## Results for crystals of space group C2/m: formation energy and minimum direct gap

The table lists the formation energy and minimum direct gap of 18 crystals of space group C2/m. I calculated all values with PBE in Quantum ESPRESSO.

\begin{tabular}{lrr}
\hline
crystal & formation energy (eV/atom) & minimum direct gap (eV) \\
\hline
ZrTiO4 & -3.2307 & 2.90 \\
Nb2O5 & -2.6509 & 3.03 \\
Ba2TaBiO6 & -2.5231 & 2.64 \\
Sr4NbBiO8 & -2.4603 & 1.20 \\
Ba2SnPbO6 & -1.8943 & 0.36 \\
AlBiO3 & -1.8869 & 1.55 \\
RbKLa2Se4 & -1.8146 & 2.40 \\
Ga4SnO8 & -1.7742 & 1.93 \\
Sc6InN7 & -1.5953 & 1.18 \\
Sc4GaN5 & -1.5045 & 1.30 \\
Sc4InN5 & -1.4535 & 1.36 \\
Sc5Ga2N7 & -1.3415 & 1.06 \\
Li2CoRhO4 & -1.3150 & 1.01 \\
Sc4GaInN6 & -1.1904 & 1.07 \\
Ba2YCu5S6 & -1.1156 & 1.11 \\
Cs2CuAgO2 & -0.8762 & 1.30 \\
NaCu7O4 & -0.5163 & 0.81 \\
KCu7O4 & -0.5004 & 0.83 \\
\hline
\end{tabular}

Where the minimum direct gap is larger, the formation energy is mostly lower. Cs2CuAgO2 does not follow this: its minimum direct gap is larger than that of Ba2SnPbO6 (1.30 eV against 0.36 eV), yet its formation energy is higher (−0.8762 eV/atom against −1.8943 eV/atom).